Below are 8 films with (100) faces that contain silver. For each one the work function and surface energy were calculated with PBE, using VASP 6.6.1.

| crystal | crystal structure | film | work function (eV) | surface energy (J/m²) |
|---|---|---|---|---|
| Li2Ag5(100) | C2/m | 14.6 Å | 3.9 | 0.7 |
| KAg3Se2(100) | C2/m | 15.1 Å | 4.1 | 0.4 |
| NiCuAgSn(100) | Pmn2_1 | 6.7 Å | 4.6 | 0.9 |
| InAg(100) | C2/m | 12.2 Å | 4.1 | 0.4 |
| AlCuAg(100) | I4mm | 11.0 Å | 4.2 | 1.2 |
| Al3Ag(100) | C2/m | 9.6 Å | 4.0 | 0.6 |
| Cu2AgAuSn2(100) | I4mm | 8.4 Å | 4.3 | 0.7 |
| ScAg2(100) | I4/mmm | 8.9 Å | 3.7 | 1.4 |

The work function ranges from 3.7 eV for ScAg2(100) to 4.6 eV for NiCuAgSn(100). In this table, knowing the work function does not tell us much about the surface energy.